# Calculated formation energy, band gap and volume per atom for crystals of three elements

Using VASP at the r2SCAN level, we calculated the formation energy, band gap and volume per atom of 6 crystals of three elements. The values are listed below.

```
crystal   structure  formation energy (eV/atom)  band gap (eV)  volume per atom (Å³)
Zn2CdO3      I4/mmm                      -1.375           0.48                11.080
LaNi2As2     I4/mmm                      -0.919           0.00                17.217
Li4HN        I4_1/a                      -0.496           2.42                 9.511
LaSb2As3      P-6m2                      -0.385           0.00                26.459
BeGeAs2       I-42d                      -0.250           0.92                19.814
WMoSe6       P4/mmm                       0.170           0.00                29.737
```

There is a general tendency for the volume per atom to fall as the band gap rises: a larger band gap mostly goes with a smaller volume per atom. The trend does not hold everywhere. Compare BeGeAs2 and Zn2CdO3, with a band gap of 0.92 eV and 0.48 eV respectively. Although BeGeAs2 has the larger band gap, its volume per atom of 19.814 Å³ is larger than the 11.080 Å³ found for Zn2CdO3.